Using the unnamed code, the volume per atom and shortest interatomic distance were calculated at the LDA level for 15 crystals with the zinc-blende structure, and the values are summarised in the following table.

| crystal | volume per atom (Å³) | shortest distance (Å) |
|---|---|---|
| AlN | 10.23 | 1.880 |
| InAs | 27.35 | 2.609 |
| InSb | 33.54 | 2.793 |
| GaN | 11.06 | 1.929 |
| GaSb | 27.66 | 2.619 |
| BP | 11.32 | 1.944 |
| HgS | 24.54 | 2.517 |
| ZnS | 18.58 | 2.294 |
| BeSe | 16.40 | 2.200 |
| HgTe | 33.31 | 2.787 |
| CdS | 23.85 | 2.493 |
| SiC | 10.14 | 1.874 |
| MgTe | 32.28 | 2.757 |
| BN | 5.74 | 1.550 |
| BeTe | 21.42 | 2.405 |

Of the crystals considered, InSb has the largest shortest interatomic distance, at 2.793 Å, whereas BN, at 1.550 Å, has the smallest. Ranking the crystals by volume per atom gives precisely the same order as ranking them by shortest interatomic distance, with no exceptions. The series ZnS 2.294 Å, CdS 2.493 Å, HgS 2.517 Å differs only in one element, taken successively down a group, and the shortest interatomic distance rises monotonically along it. The 3 crystals that contain nitrogen have a mean shortest interatomic distance of 1.786 Å, compared with 2.441 Å for the remainder.

LDA usually gives volumes slightly smaller than measured, and so densities slightly too high.